For 11 crystals of space group Fm-3m that contain oxygen, the density, mean nearest-neighbour distance and band gap are given in the following table. The values were obtained from calculations with PBE in VASP 6.6.1. The column of mean atomic mass was not produced by the calculations. It is simply worked out from the formula. Some of the crystals considered here exist only on paper, and calculations of this kind cannot show whether all of them can be made.

| crystal | density (g/cm³) | mean atomic mass (u) | mean nearest-neighbour distance (Å) | band gap (eV) |
|---|---|---|---|---|
| BaSn2PbO6 | 7.835 | 68 | 2.251 | 0.7 |
| KLaSn2O6 | 6.164 | 51 | 2.219 | 1.1 |
| ZrNbPb2O6 | 8.153 | 69 | 2.212 | 0.0 |
| BaLaRu2O6 | 7.390 | 57 | 2.172 | 0.0 |
| Ba2NbAlO6 | 6.246 | 49 | 2.170 | 3.0 |
| Sr2CaWO6 | 5.655 | 50 | 2.167 | 2.8 |
| Ba2MnMoO6 | 6.187 | 52 | 2.165 | 0.0 |
| Sr2TiNbO6 | 5.335 | 41 | 2.161 | 0.0 |
| Ba2NaReO6 | 6.526 | 58 | 2.155 | 1.9 |
| MnHg2ReO6 | 9.876 | 74 | 2.109 | 0.0 |
| La2ScAlO6 | 6.074 | 45 | 2.083 | 3.2 |

Of all crystals in the table, MnHg2ReO6 has the highest density, 9.876 g/cm³, while Sr2TiNbO6 has the lowest density, 5.335 g/cm³. It can be seen that mean atomic mass and density mostly rise together: the crystals with a higher mean atomic mass usually have a higher density. The trend does not hold everywhere. Compared with Ba2NbAlO6, KLaSn2O6 has a higher mean atomic mass (51 u against 49 u), but its density is lower (6.164 g/cm³ against 6.246 g/cm³). The relation used here is simple: density is the mean atomic mass divided by the volume per atom. For a mass in u and a volume in Å³, the value in g/cm³ is found by multiplying by 1.6605.